### Computed defect formation energy and maximum gap near the Fermi level of selected silicon vacancies

For 12 silicon vacancies, the defect formation energy and maximum gap near the Fermi level were calculated with Quantum ESPRESSO at the PBEsol level. The results are given in the table.

```
crystal,crystal structure,defect,defect formation energy (eV),max. gap near the Fermi level (eV)
Si3GeO8,C2,"Si vacancy (site 2 of 2), cell of 23 atoms",15.4,2.742
LiSiBO4,I-4,"Si vacancy, cell of 34 atoms",15.1,5.205
SnSiO4,Cmmm,"Si vacancy, +0.8% biaxial strain in the (001) plane, cell of 23 atoms",13.5,2.111
SiGeO4,I-4,"Si vacancy, cell of 29 atoms",12.1,3.276
Si5GeN8,I-4,"Si vacancy (site 2 of 2), cell of 27 atoms",10.5,2.544
Si3N4,P31c,"Si vacancy (site 1 of 2), cell of 27 atoms",9.9,2.670
LaNbSi2O8,I-4m2,"Si vacancy (site 2 of 2), cell of 35 atoms",9.2,1.342
Si4SnC5,Cm,"Si vacancy (site 3 of 4), cell of 29 atoms",7.9,0.526
SiO2,P3_221,"Si vacancy, cell of 26 atoms",7.7,3.832
TiSi2C3,P3m1,"Si vacancy (site 2 of 4), cell of 47 atoms",6.9,0.390
Si5SnC6,Cm,"Si vacancy (site 3 of 5), cell of 23 atoms",6.8,2.075
SiC,R3m,"Si vacancy (site 2 of 5), cell of 39 atoms",6.7,0.361
```

The defect formation energy ranges from 6.7 eV for the Si vacancy in SiC to 15.4 eV for the Si vacancy in Si3GeO8. Crystals with a larger maximum gap near the Fermi level tend to have a higher defect formation energy as well. The Si vacancy in SiO2 goes against this: its maximum gap near the Fermi level is larger than that of the Si vacancy in SnSiO4 (3.832 eV against 2.111 eV), yet its defect formation energy is lower (7.7 eV against 13.5 eV). Averaged over the 4 crystals that contain carbon, the defect formation energy is 7.1 eV. For the remaining crystals, the average is 11.7 eV. The maximum gap near the Fermi level of the Si vacancy in SnSiO4, 2.111 eV, is close to that of the Si vacancy in Si5SnC6, 2.075 eV. The defect formation energy, however, is 13.5 eV for the Si vacancy in SnSiO4 and 6.8 eV for the Si vacancy in Si5SnC6. Only neutral defects are treated here, and the pure elements serve as the reservoir for exchanged atoms in the energies.